### Films that contain vanadium, density of states near the Fermi level and maximum atomic spin moment from calculation

The density of states near the Fermi level and maximum atomic spin moment of 12 films that contain vanadium were calculated with r2SCAN in VASP 6.6.1 and are tabulated below. All structures are those obtained by prior relaxation with PBE.

| crystal | crystal structure | film | DOS within 0.2 eV of the Fermi level (states/eV per atom) | max. spin moment of an atom (μB) |
|---|---|---|---|---|
| VO2(001) | rutile | 5.7 Å | 0.4 | 1.17 |
| VNi2(010) | Immm | 5.3 Å | 1.1 | 1.73 |
| TiVO4(010) | Cmmm | 13.2 Å | 0.3 | 1.15 |
| VPt3(111) | Cu3Au type | 6.8 Å | 1.1 | 1.90 |
| VAl3(100) | I4/mmm | 7.5 Å | 0.5 | 1.70 |
| VNi2S2(10-11) | – | 8 Å, V at the surface | 0.6 | 2.16 |
| TiV3Co3Si2(110) | – | 12 Å, Ti at the surface | 0.4 | 1.14 |
| ZrVW2Si4(010) | – | 10 Å, V at the surface | 0.5 | 2.40 |
| V3GaCo3Si2(110) | – | 12 Å, Ga at the surface | 0.4 | 1.73 |
| V4GaS8(001) | F-43m | 14.6 Å | 0.2 | 1.57 |
| Sr2VO4(001) | I4/mmm | 19.2 Å | 0.3 | 1.02 |
| VSi2(0001) | P6_422 | 10.6 Å | 0.4 | 1.45 |

ZrVW2Si4(010) has the largest maximum atomic spin moment in the table, at 2.40 μB, and Sr2VO4(001) the smallest, at 1.02 μB. Density of states near the Fermi level and maximum atomic spin moment tend to rise together, a higher density of states near the Fermi level mostly going with a larger maximum atomic spin moment. Although the density of states near the Fermi level of TiV3Co3Si2(110) is higher than that of V4GaS8(001) (0.4 states/eV per atom against 0.2 states/eV per atom), its maximum atomic spin moment is smaller (1.14 μB against 1.57 μB).